For this table we took 12 point defects in crystals that contain hafnium and ran rev-vdW-DF2 calculations in VASP to get their change in volume per atom and distance to the site's neighbours.

| crystal | crystal structure | defect | change in volume (%) | mean distance to neighbours (Å) |
|---|---|---|---|---|
| HfSnSe4 | P-3m1 | As-doped, cell of 24 atoms | -0.2 | 2.7406 |
| Hf2PtSn2Se10 | P3m1 | 10% Cl | 0.4 | 2.8596 |
| HfNbTe4 | P-6m2 | 6.25% As | 0.9 | 2.6311 |
| ZrHfTi2Se8 | P3m1 | 12.5% P | -2.2 | 2.4842 |
| HfSn4Se10 | P-3m1 | 25% Bi | 0.7 | 2.8765 |
| HfTaTe4 | P2/m | 25% I | 2.8 | 2.9259 |
| HfVTe4 | P2/m | Bi-doped, cell of 24 atoms | 5.4 | 3.0699 |
| HfTaSe4 | P-3m1 | S-doped, cell of 24 atoms | -0.6 | 2.5200 |
| HfTiS4 | P-3m1 | Nb-doped, cell of 24 atoms | 0.1 | 2.4830 |
| HfTiSe2S2 | P3m1 | P-doped, cell of 24 atoms | -2.1 | 2.5553 |
| HfTe2 | CdI2 type | 11.1% Ta, −2.4% biaxial strain in the (0001) plane | -0.3 | 2.8245 |
| Zr2HfSe6 | P-31m | Ti-doped, cell of 27 atoms | -1.5 | 2.5967 |

Bi-doped HfVTe4 stood out with the largest distance to the site's neighbours of the set, 3.0699 Å, and Nb-doped HfTiS4 with the smallest distance to the site's neighbours, 2.4830 Å. On the whole, distance to the site's neighbours and change in volume per atom moved together here. Where the distance to the site's neighbours was larger, the change in volume per atom was mostly larger.

One exception was Ti-doped Zr2HfSe6 against Nb-doped HfTiS4. Ti-doped Zr2HfSe6 had the larger distance to the site's neighbours (2.5967 Å against 2.4830 Å), yet its change in volume per atom was smaller, -1.5 % against 0.1 %. Hf2PtSn2Se10 with 10% Cl and HfNbTe4 with 6.25% As broke the pattern too: Hf2PtSn2Se10 with 10% Cl had the larger distance to the site's neighbours, 2.8596 Å against 2.6311 Å, yet its change in volume per atom was smaller, 0.4 % against 0.9 %. Among the 3 crystals that contain titanium, the average distance to the site's neighbours was 2.5075 Å, against 2.7828 Å among all the others.